Here are the calculated density of states near the Fermi level and maximum shift of a host atom of 6 nitrogen interstitials. Method: PBE, run in CP2K.

| crystal | crystal structure | defect | DOS within 0.4 eV of the Fermi level (states/eV per atom) | max. shift of a host atom (Å) |
|---|---|---|---|---|
| Ir3WO8 | Immm | N interstitial, cell of 25 atoms | 0.4 | 1.28 |
| YS | rock salt | N interstitial, cell of 33 atoms | 0.4 | 0.37 |
| ZrHfN2 | P4/mmm | N interstitial, cell of 33 atoms | 0.3 | 0.36 |
| NiSi2 | fluorite | N interstitial, cell of 25 atoms | 0.3 | 0.34 |
| HfN | rock salt | N interstitial, cell of 33 atoms | 0.3 | 0.33 |
| SrPd2 | cubic Laves | N interstitial, cell of 25 atoms | 0.5 | 0.31 |

In maximum shift of a host atom, the N interstitial in SrPd2 sits at the bottom with 0.31 Å. The N interstitial in Ir3WO8 sits at the top with 1.28 Å. The maximum shift of a host atom and the density of states near the Fermi level show no clear relation in this table.